The values in the table come from mBEEF calculations in VASP 6.6.1 and give the band gap and effective electron mass of 6 crystals of three elements. The calculations start from crystal structures relaxed with HSE06+D3.

```
crystal	band gap (eV)	electron mass (mₑ)
FeC5O5 (C2/c)	3.8	3.728
H3SeC4 (P2_1/c)	2.6	2.614
V2Pd3S8 (P-3m1)	1.5	0.846
ZnH6C2 (P2_1/c)	5.0	0.661
MgAsSe3 (R-3)	2.1	0.642
MgH6C2 (P2_1/c)	4.6	0.492
```

Across the table, the effective electron mass gives no clear indication of the band gap. FeC5O5 has the largest effective electron mass in the table, 3.728 mₑ, and MgH6C2 has the smallest, 0.492 mₑ.